## Computed band gaps of selected crystals that contain caesium

This table holds calculated band gaps for 19 crystals that contain caesium. The calculations used PBE as implemented in Elk. Structures: relaxed with PBEsol before these calculations. Unlike the other columns, the mean atomic mass follows directly from the formula.

| crystal | mean atomic mass (u) | band gap (eV) |
|---|---|---|
| CsCaF3 (cubic perovskite) | 46.00 | 7.284 |
| CsMgF3 (cubic perovskite) | 42.84 | 7.069 |
| CsKF2 (P4/mmm) | 52.50 | 5.161 |
| CsCl (rock salt) | 84.18 | 5.037 |
| CsNaF2 (P4/mmm) | 48.47 | 4.011 |
| CsCdF3 (cubic perovskite) | 60.46 | 3.412 |
| Cs4IClF2 (P4/m) | 91.50 | 3.312 |
| Cs2LiInCl6 (Fm-3m) | 60.03 | 2.957 |
| Cs2SnCl6 (Fm-3m) | 66.36 | 2.665 |
| CsH (rock salt) | 66.96 | 2.270 |
| CsNaH2 (R-3m) | 39.48 | 2.185 |
| Cs2SnBr6 (Fm-3m) | 95.99 | 1.340 |
| CsGeCl3 (R3m) | 62.38 | 1.295 |
| CsAgClF (P4/mmm) | 73.81 | 0.916 |
| CsGeBr3 (R3m) | 89.05 | 0.518 |
| CsGeI3 (R3m) | 117.25 | 0.414 |
| CsAu2 (P6/mmm) | 175.62 | 0.000 |
| Cs2HfTiBr6 (P-3m1) | 97.16 | 0.000 |
| Cs2SnI6 (Fm-3m) | 127.33 | 0.000 |

In most cases, the mean atomic mass is lower where the band gap is larger. One case against the trend: for CsCl the band gap is 5.037 eV and the mean atomic mass is 84.18 u, for CsNaH2 the band gap is 2.185 eV and the mean atomic mass is 39.48 u. The larger band gap here comes with the higher mean atomic mass. CsGeCl3 1.295 eV, CsGeBr3 0.518 eV, CsGeI3 0.414 eV: one element replaced down the group, the band gap down at each step.